### Longitudinal speed of sound, Young's modulus, Poisson's ratio and formation energy of crystals that contain phosphorus

This table covers 6 crystals that contain phosphorus. For each crystal it gives longitudinal speed of sound, Young's modulus, Poisson's ratio and formation energy. The values come from PBE calculations run in VASP.

| crystal | structure | longitudinal speed of sound (km/s) | Young's modulus (GPa) | Poisson's ratio | formation energy (eV/atom) |
|---|---|---|---|---|---|
| YPbPTe | P4/mmm | 4.0 | 86.3 | 0.2556 | -0.7481 |
| In2AsP | R3m | 4.3 | 71.2 | 0.2780 | -0.2304 |
| AlGa3Sb2P2 | Amm2 | 4.9 | 91.4 | 0.2415 | -0.2421 |
| TaWMo2P4 | Pmm2 | 6.5 | 335.2 | 0.2448 | -0.6723 |
| Al4SbP3 | P-43m | 6.6 | 103.2 | 0.2596 | -0.4516 |
| Nb2BP | P6_3/mmc | 7.7 | 341.1 | 0.2266 | -0.8715 |

The highest formation energy in the table is that of In2AsP, -0.2304 eV/atom. The lowest is that of Nb2BP, -0.8715 eV/atom. The formation energy and the Young's modulus mostly move in opposite directions. Where the formation energy is higher, the Young's modulus is usually lower. The tendency does not hold for every pair. For Al4SbP3, the formation energy is higher than for YPbPTe (-0.4516 eV/atom and -0.7481 eV/atom), but the Young's modulus is higher (103.2 GPa and 86.3 GPa).